Calculated elastic constant C13, elastic constant C12 and shear modulus for crystals that contain hafnium

The table lists elastic constant C13, elastic constant C12 and shear modulus for 17 crystals that contain hafnium, calculated with PET-MAD-S 1.6+D3(BJ) in UPET. The mean atomic mass is not a result of the calculations. It follows directly from the formula.

```json
[
  {"crystal": "HfO2 (P4_2/nmc)", "C13 (GPa)": 66.8, "C12 (GPa)": 238.2, "shear modulus (GPa)": 70.1, "mean atomic mass (u)": 70},
  {"crystal": "HfSnO4 (P-42_1m)", "C13 (GPa)": 158.1, "C12 (GPa)": 183.9, "shear modulus (GPa)": 105.2, "mean atomic mass (u)": 60},
  {"crystal": "Hf3Si3N8 (P-6)", "C13 (GPa)": 76.6, "C12 (GPa)": 131.2, "shear modulus (GPa)": 47.1, "mean atomic mass (u)": 52},
  {"crystal": "HfSiC2 (P3m1)", "C13 (GPa)": 92.4, "C12 (GPa)": 92.2, "shear modulus (GPa)": 70.5, "mean atomic mass (u)": 58},
  {"crystal": "HfSiSe (P4/nmm)", "C13 (GPa)": 72.4, "C12 (GPa)": 71.1, "shear modulus (GPa)": 73.6, "mean atomic mass (u)": 95},
  {"crystal": "CaHfS3 (R32)", "C13 (GPa)": 56.5, "C12 (GPa)": 59.5, "shear modulus (GPa)": 32.2, "mean atomic mass (u)": 63},
  {"crystal": "NaLiHfMoO6 (R3)", "C13 (GPa)": 57.9, "C12 (GPa)": 51.8, "shear modulus (GPa)": 58.2, "mean atomic mass (u)": 40},
  {"crystal": "HfGeSeS3 (P3m1)", "C13 (GPa)": 9.2, "C12 (GPa)": 42.1, "shear modulus (GPa)": 20.3, "mean atomic mass (u)": 71},
  {"crystal": "HfSn3SeS7 (P3m1)", "C13 (GPa)": 11.2, "C12 (GPa)": 39.9, "shear modulus (GPa)": 21.1, "mean atomic mass (u)": 70},
  {"crystal": "HfSnSe3S (P3m1)", "C13 (GPa)": 11.1, "C12 (GPa)": 31.0, "shear modulus (GPa)": 21.4, "mean atomic mass (u)": 94},
  {"crystal": "HfS2 (CdI2 type)", "C13 (GPa)": 9.5, "C12 (GPa)": 28.1, "shear modulus (GPa)": 23.7, "mean atomic mass (u)": 81},
  {"crystal": "ZrHfTiS6 (R3)", "C13 (GPa)": 11.6, "C12 (GPa)": 27.8, "shear modulus (GPa)": 26.2, "mean atomic mass (u)": 57},
  {"crystal": "Hf4SeS7 (P3m1)", "C13 (GPa)": 9.2, "C12 (GPa)": 26.4, "shear modulus (GPa)": 23.2, "mean atomic mass (u)": 85},
  {"crystal": "Hf3TiSe4S4 (P3m1)", "C13 (GPa)": 10.1, "C12 (GPa)": 26.2, "shear modulus (GPa)": 20.8, "mean atomic mass (u)": 86},
  {"crystal": "Zr2HfSe3S3 (P3m1)", "C13 (GPa)": 10.5, "C12 (GPa)": 24.1, "shear modulus (GPa)": 23.7, "mean atomic mass (u)": 77},
  {"crystal": "HfSe2 (CdI2 type)", "C13 (GPa)": 11.1, "C12 (GPa)": 22.6, "shear modulus (GPa)": 27.8, "mean atomic mass (u)": 112},
  {"crystal": "HfTiS4 (I-4)", "C13 (GPa)": 15.8, "C12 (GPa)": 5.0, "shear modulus (GPa)": 8.3, "mean atomic mass (u)": 59}
]
```

The shear modulus ranges from 8.3 GPa for HfTiS4 up to 105.2 GPa for HfSnO4. In most pairs, the crystal with the higher elastic constant C13 also has the higher shear modulus. The tendency does not hold for HfTiS4 and HfS2. The elastic constant C13 of HfTiS4 is higher, at 15.8 GPa against 9.5 GPa, but its shear modulus is lower: 8.3 GPa against 23.7 GPa. Of the crystals in the table, 3 contain oxygen. Their mean shear modulus is 77.8 GPa, and that of the others is 31.4 GPa. These results do not show that each crystal can be made. Some of them exist only on paper.